## Mean nearest-neighbour distance and Fermi velocity of crystals that contain tantalum

Calculated with vdW-DF3-opt1 in Quantum ESPRESSO, the mean nearest-neighbour distance and Fermi velocity of 6 crystals that contain tantalum are summarized in the following table.

| crystal | structure | mean nearest-neighbour distance (Å) | mean Fermi velocity (×10⁵ m/s) |
|---|---|---|---|
| TaPd | R-3m | 2.8369 | 5.04 |
| TaPd | P4/nmm | 2.6941 | 4.39 |
| Ta2V | I4/mmm | 2.7149 | 4.03 |
| TaPd | CsCl type | 2.7748 | 4.02 |
| Ta3In | P4/mmm | 2.8573 | 3.58 |
| TaAlNi2 | Heusler | 2.5699 | 3.56 |

Comparing the Fermi velocity with the mean nearest-neighbour distance across the table reveals no clear trend. TaPd (R-3m) shows the highest Fermi velocity in the set, 5.04 ×10⁵ m/s, and TaAlNi2 the lowest, 3.56 ×10⁵ m/s. Separating the 3 crystals that contain palladium from the rest gives mean Fermi velocities of 4.48 ×10⁵ m/s and 3.72 ×10⁵ m/s, respectively.